## Computed band gap, density of states near the Fermi level and volume per atom of selected crystals of space group P-4m2

The following band gap, density of states near the Fermi level and volume per atom of 13 crystals of space group P-4m2 come from calculations I ran in SIESTA 5.4.2 with WC.

```
crystal    band gap (eV)  DOS within 0.2 eV of the Fermi level (states/eV per atom)  volume per atom (Å³)
Li2TaSe2            0.00                                                      0.787                20.181
Li2MnCoP2           0.00                                                      0.550                13.267
LiInSnSb2           0.00                                                      0.526                32.818
Ni3Ag3Sn2           0.00                                                      0.522                15.436
NiCu3As2            0.00                                                      0.408                13.553
Li2HfCoP2           0.00                                                      0.393                15.840
Cu3PtAs2            0.00                                                      0.386                14.812
Cu3AuAs2            0.00                                                      0.358                15.310
Cu3PdAs2            0.00                                                      0.352                14.526
Li2CrCoP2           0.00                                                      0.318                13.633
LiHgSnSb2           0.00                                                      0.273                29.909
Li2FeCoP2           0.00                                                      0.240                12.940
In4Sb3N             0.00                                                      0.214                29.118
```

At the top end of volume per atom is LiInSnSb2 with 32.818 Å³. At the bottom end is Li2FeCoP2 with 12.940 Å³. For these crystals, density of states near the Fermi level and volume per atom appear unrelated.

LiInSnSb2 and Ni3Ag3Sn2 have nearly the same density of states near the Fermi level (0.526 states/eV per atom and 0.522 states/eV per atom) but clearly different volume per atom (32.818 Å³ and 15.436 Å³). Taking only the 3 crystals that contain antimony, the mean volume per atom is 30.615 Å³, compared with 14.950 Å³ for all other entries.